Below, the band gaps of 9 crystals that contain beryllium are shown. These values were obtained from PBE calculations in GPAW 26.7.0. The crystal structures were relaxed beforehand with PBEsol. This is a different method. The mean atomic mass was not calculated here. It is given by the chemical formula alone.

| crystal | mean atomic mass (u) | band gap (eV) |
|---|---|---|
| ZnBe3TeO3 (Pm) | 34 | 0.0 |
| BeCo (CsCl type) | 34 | 0.0 |
| Ta3BeGa (Cmmm) | 124 | 0.0 |
| ZnBeSe2 (P3m1) | 58 | 2.3 |
| HfBe5 (P6/mmm) | 37 | 0.0 |
| ZnBe3SeO3 (Pm) | 27 | 0.4 |
| MgBe2As2 (P-3m1) | 38 | 0.6 |
| ZnBe3SO3 (Pm) | 22 | 1.5 |
| Be3CdO4 (Pm) | 25 | 1.8 |

Consider ZnBe3SO3 1.5 eV, ZnBe3SeO3 0.4 eV, ZnBe3TeO3 0.0 eV. One element is replaced by the next one down its group. The band gap falls every time. Between band gap and mean atomic mass, no clear connection appears in this table.

Measured band gaps are usually larger than those calculated with PBE.